We report the maximum atomic spin moment and band gap on the k-point mesh of 19 crystals that contain thallium. The values were obtained from r2SCAN calculations in VASP. The geometries come from an earlier relaxation with PBE+U. Gaps under 0.1 eV are given as zero. The mean atomic mass in the table is not a result of the calculations. It follows directly from the chemical formula.

| crystal | structure | mean atomic mass (u) | max. spin moment of an atom (μB) | gap on the k-point mesh (eV) |
|---|---|---|---|---|
| MnTl2F6 | P4_2/mnm | 64.19 | 4.25 | 0.00 |
| MnAlTl2O4 | Imma | 69.33 | 4.46 | 0.00 |
| VTl5O4 | Pmn2_1 | 113.68 | 0.00 | 0.00 |
| Ba2Tl2CoO6 | Cm | 76.21 | 2.51 | 0.00 |
| Tl2CoAuF6 | P-1 | 77.87 | 2.82 | 0.00 |
| Tl2NiO4 | Pnma | 75.92 | 1.64 | 0.00 |
| Sr2Tl2FeO6 | I4/mmm | 66.89 | 3.81 | 0.00 |
| GaTlNi2O5 | Cmcm | 52.39 | 1.69 | 0.00 |
| VTl2AgF6 | R-3m | 68.16 | 1.88 | 0.00 |
| Na4Tl2Fe3O6 | C2/c | 50.95 | 3.55 | 0.29 |
| V3TlO2F6 | P2_1/c | 41.93 | 1.95 | 0.30 |
| MnTl6O4 | P6_3mc | 122.29 | 4.35 | 0.77 |
| NaMnTl2F6 | I4/mmm | 60.07 | 3.73 | 0.98 |
| LiVTl2F6 | C2/c | 58.06 | 1.86 | 1.03 |
| VTl3F6 | R-3m | 77.81 | 1.85 | 1.14 |
| MnTl4AgF9 | Pmc2_1 | 76.75 | 2.83 | 1.40 |
| RbCrTl2F6 | Fm-3m | 66.02 | 2.87 | 2.84 |
| Rb2VTlO4 | P2_1/m | 61.28 | 0.00 | 3.64 |
| Cs2VTlO4 | P2_1/m | 73.14 | 0.00 | 3.71 |

The band gap on the k-point mesh does not follow the maximum atomic spin moment in any clear way here. A similar maximum atomic spin moment does not guarantee a similar band gap on the k-point mesh. Tl2CoAuF6 and RbCrTl2F6 have a maximum atomic spin moment of 2.82 μB and 2.87 μB but a band gap on the k-point mesh of 0.00 eV and 2.84 eV. For the 7 crystals that contain vanadium, the mean maximum atomic spin moment is 1.08 μB. The remaining crystals average 3.21 μB.